## Table of effective electron mass and effective hole mass for crystals of two elements

Below are the effective electron mass and effective hole mass of 9 crystals of two elements. They were calculated with PBE. The program was Elk. The structures used here were not relaxed with the same method. Their relaxation had been done with PBEsol. The column for mean atomic mass needs no calculation. It is taken from the chemical formula.

```
crystal             mean atomic mass (u)  electron mass (mₑ)  hole mass (mₑ)
Cs3Bi (Fm-3m)                     151.93                0.13             0.6
BP (zinc blende)                   20.89                0.31             0.3
InP (zinc blende)                  72.90                0.05             0.1
GaN (wurtzite)                     41.87                0.17             0.4
GaAs (wurtzite)                    72.32                0.03             0.1
GaAs (zinc blende)                 72.32                0.02             0.1
ZrO2 (fluorite)                    41.07                0.81             0.7
GaP (zinc blende)                  50.35                0.32             0.2
AlP (zinc blende)                  28.98                0.32             0.3
```

The table shows a tendency. The effective hole mass mostly grows with the effective electron mass. GaP and Cs3Bi form an exception. GaP has the larger effective electron mass of the two, with 0.32 mₑ against 0.13 mₑ. Its effective hole mass, however, is smaller, with 0.2 mₑ against 0.6 mₑ. Consider the 4 crystals that contain gallium. Their effective hole mass has a mean of 0.2 mₑ. The other crystals have a mean effective hole mass of 0.4 mₑ.